# Crystals of space group Cmmm: formation energy, mean nearest-neighbour distance and density

Using SevenNet 0.13.0 with SevenNet-l3i5, we calculated the formation energy, mean nearest-neighbour distance and density for 10 crystals of space group Cmmm. The table shows what came out. The mean atomic mass simply follows from each formula and does not come from the calculations.

```
crystal     formation energy (eV/atom)  mean nearest-neighbour distance (Å)  density (g/cm³)  mean atomic mass (u)
LaLuMgGe2                       -0.730                               2.8133             6.78                 96.69
AgMo3                            0.234                               2.7136            10.05                 98.93
TaMo3                           -0.095                               2.7088            11.87                117.20
MnAl4NiRu2                      -0.598                               2.5603             6.56                 52.96
Fe5Co3Ni2                       -0.086                               2.4812             8.45                 57.34
AlWS4                           -0.517                               2.3502             4.85                 56.51
Zr4CN                           -0.911                               2.2767             6.42                 65.15
MgCuF4                          -2.535                               1.9815             3.94                 27.31
HfTiGe2O8                       -2.414                               1.9433             6.45                 41.63
HfSiO4                          -2.920                               1.8606             7.24                 45.10
```

The mean atomic mass and the density mostly rise together here. Not every pair fits. Zr4CN has a mean atomic mass of 65.15 u and HfSiO4 one of 45.10 u, so the mean atomic mass of Zr4CN is higher, but the density of Zr4CN is lower: 6.42 g/cm³, compared with 7.24 g/cm³ for HfSiO4. The comparison between Zr4CN and HfSiO4 is settled by volume. With 16.84 Å³ per atom against 10.34 Å³, the atoms of Zr4CN are spread out enough that, despite their greater mass, its density ends up lower, since density is the mean atomic mass divided by the volume per atom.